Crystals that contain copper: volume per atom and maximum zone-centre phonon frequency without LO shift

The table lists the volume per atom and maximum zone-centre phonon frequency without LO shift of 13 crystals that contain copper, calculated with SevenNet-l3i5 in SevenNet.

| crystal | structure | volume per atom (Å³) | max. phonon at Γ, no LO shift (cm⁻¹) |
|---|---|---|---|
| La2CdCu2 | Cmmm | 24.495 | 165.2 |
| LaCdCuAu | F-43m | 22.170 | 113.7 |
| Cu3Sn | Pmmn | 14.417 | 211.0 |
| Zn4Cu2AuRh | Pmmm | 14.151 | 205.2 |
| Al2Cu3Ru3 | R-3m | 13.580 | 294.6 |
| AlCuIrRu | P4mm | 13.539 | 330.8 |
| GaNiCuPd | F-43m | 13.084 | 201.3 |
| CuRhP | P-62m | 12.672 | 361.9 |
| Cu2SiSnO4 | P-3m1 | 12.453 | 644.1 |
| AlCoCu | Pm | 12.108 | 416.1 |
| Cu2H3BrO3 | R-3m | 11.438 | 3301.4 |
| VAlCu4O6 | F222 | 9.956 | 570.9 |
| CuO | rock salt | 9.508 | 338.1 |

La2CdCu2 has the largest volume per atom in the table, 24.495 Å³, and CuO has the smallest, 9.508 Å³. As a tendency, the maximum zone-centre phonon frequency without LO shift decreases as the volume per atom increases, so crystals with a larger volume per atom mostly show a lower maximum zone-centre phonon frequency without LO shift.

Compared with CuO, Cu2SiSnO4 has a larger volume per atom (12.453 Å³ against 9.508 Å³) but a higher maximum zone-centre phonon frequency without LO shift (644.1 cm⁻¹ against 338.1 cm⁻¹), which runs against the trend. Taking the 4 crystals that contain oxygen separately, their mean volume per atom is 10.839 Å³, compared with 15.580 Å³ for the remaining crystals.